## Density of states near the Fermi level and volume per atom of crystals of space group P-6m2 that contain selenium

Listed here are 11 crystals of space group P-6m2 that contain selenium with their density of states near the Fermi level and volume per atom, all calculated at the LDA level using CP2K.

| crystal | DOS within 0.2 eV of the Fermi level (states/eV per atom) | volume per atom (Å³) |
|---|---|---|
| Cd4P2Se | 0.1 | 26.503 |
| Cd4As2Se | 0.1 | 28.191 |
| Cd4Sb2Se | 0.2 | 32.433 |
| Na6SeC | 0.2 | 21.166 |
| Na6SiSe | 0.3 | 25.060 |
| Na6GeSe | 0.3 | 25.262 |
| MoSnSe4 | 0.3 | 21.729 |
| VMoSe2S2 | 0.4 | 17.873 |
| Sc2CuSeS3 | 0.4 | 20.056 |
| VAsSe4 | 0.5 | 20.468 |
| Ti2P4Se | 0.6 | 21.640 |

In most cases a crystal with a higher density of states near the Fermi level has a smaller volume per atom. Compare Na6SiSe and Na6SeC: 0.3 states/eV per atom against 0.2 states/eV per atom for the density of states near the Fermi level, but 25.060 Å³ against 21.166 Å³ for the volume per atom, so the volume per atom of Na6SiSe is larger despite its higher density of states near the Fermi level. Ti2P4Se and VMoSe2S2 are a further exception: Ti2P4Se has the higher density of states near the Fermi level (0.6 states/eV per atom against 0.4 states/eV per atom), yet its volume per atom is larger (21.640 Å³ against 17.873 Å³).